The table below holds maximum gap near the Fermi level and maximum atomic spin moment for 7 point defects in crystals that contain oxygen. All values were calculated with r2SCAN0 using VASP 6.6.1. Relaxation was done separately, with r2SCAN.

```json
[
  {"crystal": "Li2TaSbO6", "crystal structure": "R3", "defect": "Mo-doped, cell of 40 atoms", "max. gap near the Fermi level (eV)": 3.252, "max. spin moment of an atom (μB)": 0.87},
  {"crystal": "LaGaO3", "crystal structure": "R-3c", "defect": "La vacancy, cell of 29 atoms", "max. gap near the Fermi level (eV)": 2.906, "max. spin moment of an atom (μB)": 0.73},
  {"crystal": "MgZnO2", "crystal structure": "R3m", "defect": "Mg vacancy, cell of 27 atoms", "max. gap near the Fermi level (eV)": 2.231, "max. spin moment of an atom (μB)": 0.69},
  {"crystal": "ScAlO3", "crystal structure": "R3c", "defect": "Ge-doped, cell of 40 atoms", "max. gap near the Fermi level (eV)": 4.362, "max. spin moment of an atom (μB)": 0.39},
  {"crystal": "LuScB2O6", "crystal structure": "R-3", "defect": "Lu vacancy, cell of 39 atoms", "max. gap near the Fermi level (eV)": 5.343, "max. spin moment of an atom (μB)": 0.38},
  {"crystal": "BeO", "crystal structure": "wurtzite", "defect": "4.17% P", "max. gap near the Fermi level (eV)": 5.694, "max. spin moment of an atom (μB)": 0.35},
  {"crystal": "Sc2Ti2O7", "crystal structure": "C2/m", "defect": "25% Mg", "max. gap near the Fermi level (eV)": 4.787, "max. spin moment of an atom (μB)": 0.20}
]
```

In most rows a larger maximum gap near the Fermi level goes with a smaller maximum atomic spin moment. Exception: Mo-doped Li2TaSbO6 has the larger maximum gap near the Fermi level (3.252 eV vs 2.231 eV for the Mg vacancy in MgZnO2), but its maximum atomic spin moment is larger (0.87 μB vs 0.69 μB).